## Formation energy and minimum direct gap across crystals that contain indium

This table holds formation energy and minimum direct gap for 11 crystals that contain indium. The values come from r2SCAN calculations in the unnamed plane-wave code.

\begin{tabular}{lrr}
\hline
crystal & formation energy (eV/atom) & minimum direct gap (eV) \\
\hline
Sr2NbInO6 (Fm-3m) & -2.862 & 4.19 \\
Sc2GaInO6 (R3) & -2.856 & 3.98 \\
Sc2AlInO6 (P-6m2) & -3.095 & 3.28 \\
Mg2InAgS4 (I-42m) & -1.130 & 2.22 \\
AlIn2N3 (C2/m) & -0.240 & 1.74 \\
AlGa2In3P6 (Cm) & -0.456 & 1.52 \\
AlInAsP (R3m) & -0.500 & 1.30 \\
AlGa2InAs4 (Amm2) & -0.461 & 0.83 \\
InBP2 (P-4m2) & -0.023 & 0.70 \\
In3AsP2 (I-4m2) & -0.376 & 0.68 \\
In2CuAgTe2Se2 (C2) & -0.439 & 0.22 \\
\hline
\end{tabular}

Crystals with a higher formation energy mostly have a smaller minimum direct gap. AlIn2N3 runs against this: its formation energy is higher than that of AlGa2InAs4 (-0.240 eV/atom against -0.461 eV/atom), but its minimum direct gap is larger (1.74 eV against 0.83 eV).